### Calculated density of states near the Fermi level and density for a set of crystals of three elements

Tabulated are calculated density of states near the Fermi level and density (PW91, SIESTA) for 12 crystals of three elements. The mean atomic mass requires no calculation beyond the formula.

```
crystal    structure  mean atomic mass (u)  DOS within 0.2 eV of the Fermi level (states/eV per atom)  density (g/cm³)
TiNbSi4         F222                  42.2                                                      0.266             4.80
Co2PdSi6        Immm                  43.6                                                      0.282             5.14
B2SbN          P-4m2                  39.3                                                      0.348             5.32
Ni4Si3Ge          Pm                  49.0                                                      0.310             6.39
InAuP2         P-4m2                  93.4                                                      0.228             6.63
AlNi2As       Pmc2_1                  54.8                                                      0.382             6.65
PdSiGe        P4/nmm                  69.0                                                      0.444             6.72
AlInBi2         Amm2                 139.9                                                      0.385             7.98
CdCuAg          Imma                  94.6                                                      0.344             9.13
Cu3Pd3Sn2       R-3m                  93.4                                                      0.337             9.94
TiTaN2          Imm2                  64.2                                                      0.681            10.22
Co2NiPt         P3m1                  92.9                                                      0.902            12.43
```

Density and density of states near the Fermi level tend to increase together across the table. One departure: Cu3Pd3Sn2 exceeds AlNi2As in density (9.94 g/cm³ against 6.65 g/cm³), while its density of states near the Fermi level of 0.337 states/eV per atom is lower than the 0.382 states/eV per atom of AlNi2As.

InAuP2 and Co2PdSi6 also deviate, since InAuP2 has the higher density (6.63 g/cm³ vs. 5.14 g/cm³) but the lower density of states near the Fermi level (0.228 states/eV per atom vs. 0.282 states/eV per atom). Extremes of density of states near the Fermi level: Co2NiPt at 0.902 states/eV per atom and InAuP2 at 0.228 states/eV per atom.